## Computed Fermi velocity and bulk modulus for a set of crystals with the fcc structure

This section turns to 9 crystals with the fcc structure, whose Fermi velocity and bulk modulus were computed with r2SCAN as implemented in GPAW and are listed in the table that follows.

| crystal | mean Fermi velocity (×10⁵ m/s) | bulk modulus (GPa) |
|---|---|---|
| Ag | 14.7 | 103.3 |
| Cu | 11.5 | 161.9 |
| Ru | 7.1 | 327.8 |
| Rh | 6.2 | 274.7 |
| Zr | 5.0 | 90.0 |
| Hf | 4.5 | 103.8 |
| Mn | 4.4 | 290.5 |
| Ni | 3.6 | 222.4 |
| Ti | 3.5 | 113.8 |

The highest bulk modulus in the table is found for Ru, namely 327.8 GPa, and the lowest for Zr, namely 90.0 GPa. The bulk modulus offers little guidance as to the Fermi velocity here, since the two show no clear connection across the table. Although the bulk modulus of Ag (103.3 GPa) is almost identical to that of Hf (103.8 GPa), the two differ markedly in Fermi velocity, with 14.7 ×10⁵ m/s against 4.5 ×10⁵ m/s.